## Results for films with (110) faces: density of states near the Fermi level and work function

Calculated with PBEsol in CP2K, the density of states near the Fermi level and work function of 19 films with (110) faces are collected in the table below. Before these calculations, all structures were relaxed with r2SCAN.

| crystal | crystal structure | film | DOS within 0.2 eV of the Fermi level (states/eV per atom) | work function (eV) |
|---|---|---|---|---|
| Al2NiRh(110) | P4/mmm | 6.2 Å | 0.5 | 4.9 |
| HfRu(110) | CsCl type | 13.6 Å | 0.5 | 4.4 |
| Pt5Rh(110) | P4/mmm | 5.8 Å | 1.9 | 5.8 |
| Ti2TaBi(110) | P4/mmm | 7.4 Å | 1.2 | 4.4 |
| TiAlCu2(110) | Heusler | 6.3 Å | 0.8 | 4.6 |
| NiRu(110) | P4/mmm | 9.1 Å | 1.5 | 5.1 |
| Hf2Ni3Si4(110) | Cmce | 4.8 Å | 0.5 | 4.6 |
| TiAlCoCu(110) | Pmm2 | 6.5 Å | 0.9 | 4.5 |
| TaC(110) | zinc blende | 17.0 Å | 0.4 | 4.2 |
| Ti4Al5Ag(110) | P4/mmm | 4.0 Å | 1.5 | 4.0 |
| LiPd2Ge(110) | Heusler | 4.2 Å | 0.4 | 4.1 |
| NiPdSi2(110) | Pmm2 | 9.1 Å | 0.3 | 4.9 |
| TaW(110) | Cmme | 7.9 Å | 0.9 | 4.2 |
| TiNb2Mo3(110) | P4/mmm | 9.0 Å | 1.0 | 4.7 |
| MgGaNi2(110) | Heusler | 4.1 Å | 0.6 | 3.9 |
| Zr4AgAu(110) | P4/mmm | 9.2 Å | 1.4 | 3.9 |
| Mo6C5(110) | C2/m | 4.4 Å | 0.8 | 4.1 |
| TiTaC2(110) | P4/mmm | 6.6 Å | 0.3 | 3.9 |
| Al3NiPtRh(110) | P4mm | 8.3 Å | 0.5 | 5.0 |

There is no clear link between density of states near the Fermi level and work function among these crystals. A mean work function of 5.2 eV is found for the 3 crystals that contain rhodium, against 4.3 eV for the others.